Crystals of space group Immm that contain platinum: calculated Fermi velocity and density of states near the Fermi level

We calculated the Fermi velocity and density of states near the Fermi level of 7 crystals of space group Immm that contain platinum with PBEsol in FLEUR. The table gives the values. Before these calculations, the structures were relaxed with PBE. Unlike the other columns, the mean atomic mass did not come from the calculations. It followed directly from the formula.

```json
[
  {"crystal": "Pd2Pt", "mean Fermi velocity (×10⁵ m/s)": 2.755, "mean atomic mass (u)": 135.97, "DOS within 0.2 eV of the Fermi level (states/eV per atom)": 2.08},
  {"crystal": "Ni2Pt", "mean Fermi velocity (×10⁵ m/s)": 2.626, "mean atomic mass (u)": 104.16, "DOS within 0.2 eV of the Fermi level (states/eV per atom)": 1.54},
  {"crystal": "Mn2Pt", "mean Fermi velocity (×10⁵ m/s)": 2.838, "mean atomic mass (u)": 101.65, "DOS within 0.2 eV of the Fermi level (states/eV per atom)": 1.03},
  {"crystal": "PtRu2", "mean Fermi velocity (×10⁵ m/s)": 4.856, "mean atomic mass (u)": 132.41, "DOS within 0.2 eV of the Fermi level (states/eV per atom)": 0.81},
  {"crystal": "VPt2", "mean Fermi velocity (×10⁵ m/s)": 4.500, "mean atomic mass (u)": 147.03, "DOS within 0.2 eV of the Fermi level (states/eV per atom)": 0.71},
  {"crystal": "Pt2Mo", "mean Fermi velocity (×10⁵ m/s)": 5.094, "mean atomic mass (u)": 162.04, "DOS within 0.2 eV of the Fermi level (states/eV per atom)": 0.64},
  {"crystal": "Cu2Pt", "mean Fermi velocity (×10⁵ m/s)": 6.237, "mean atomic mass (u)": 107.39, "DOS within 0.2 eV of the Fermi level (states/eV per atom)": 0.43}
]
```

The Fermi velocity ranged from 2.626 ×10⁵ m/s for Ni2Pt to 6.237 ×10⁵ m/s for Cu2Pt, so these two crystals had the lowest and the highest Fermi velocity in the set. Across the table, the density of states near the Fermi level was generally lower for crystals whose Fermi velocity was higher. Against this tendency, Pd2Pt had a higher Fermi velocity than Ni2Pt (2.755 ×10⁵ m/s against 2.626 ×10⁵ m/s) but a density of states near the Fermi level that was higher (2.08 states/eV per atom against 1.54 states/eV per atom).